Using the unnamed code and r2SCAN, the band gap and ionisation energy were calculated for 8 films with (001) faces, as listed in the table below.

| crystal | crystal structure | film | band gap (eV) | ionisation energy (eV) |
|---|---|---|---|---|
| Li4HN(001) | I4_1/a | 4.9 Å | 1.4 | 2.6 |
| YSc2N3(001) | Cmcm | 11.7 Å | 0.5 | 3.4 |
| PbSe(001) | rock salt | 9.2 Å | 1.1 | 4.6 |
| In2MoO6(001) | P4_2/mnm | 14.4 Å | 1.6 | 4.9 |
| LaYO3(001) | C2/m | 22.9 Å | 4.0 | 5.2 |
| Li2HIO(001) | Pnma | 13.0 Å | 4.4 | 6.1 |
| HfTiO4(001) | P2/c | 7.7 Å | 2.7 | 6.3 |
| RbBH4(001) | – | 10 Å, H at the surface | 6.4 | 6.9 |

- The band gap ranges from 0.5 eV for YSc2N3(001) up to 6.4 eV for RbBH4(001).
- The band gap mostly rises along with the ionisation energy.
- It does not hold for YSc2N3(001) and Li4HN(001). Here the crystal with the higher ionisation energy, YSc2N3(001) (3.4 eV against 2.6 eV), is also the one whose band gap is smaller (0.5 eV against 1.4 eV).
- Splitting the table helps here: 3 crystals contain hydrogen, with a mean band gap of 4.1 eV, against 2.0 eV for the others.